Minimum direct gaps of crystals that contain oxygen

The minimum direct gaps shown here were calculated for 15 crystals that contain oxygen with VASP at the PBEsol+U level. All structures were taken from an earlier relaxation with r2SCAN. Mean atomic mass follows from the formula alone and is not a result of the calculations.

```
crystal           structure  mean atomic mass (u)  minimum direct gap (eV)
Li2NiO2                Immm                  20.9                      3.0
VGa3O7                  R3m                  33.8                      3.7
ZnO                     R3m                  40.7                      1.3
KCuO                 I4/mmm                  39.5                      1.9
LiLaNb2O7             I-4m2                  40.3                      1.7
Cu2O                  Pn-3m                  47.7                      0.8
SrTiO3     cubic perovskite                  36.7                      2.8
Al2O3                  R-3c                  20.4                      6.2
LiLaV2O7              I-4m2                  32.7                      1.1
MnCO3                  R-3c                  23.0                      4.3
HfTi3O8                Immm                  37.5                      2.6
SrZn2O3                Immm                  44.4                      2.2
CaTiO3               I4/mcm                  27.2                      2.9
Ti2GeSnO8                P3                  34.6                      3.7
Ga2O3                  R-3c                  37.5                      3.0
```

Mean atomic mass and minimum direct gap mostly change in opposite directions, with higher mean atomic masses going along with smaller minimum direct gaps. HfTi3O8 and LiLaV2O7 go against this. HfTi3O8 has the higher mean atomic mass (37.5 u against 32.7 u), yet its minimum direct gap, 2.6 eV, is larger than that of LiLaV2O7, 1.1 eV. No crystal in the table exceeds the minimum direct gap of Al2O3, 6.2 eV, and none falls below that of Cu2O, 0.8 eV.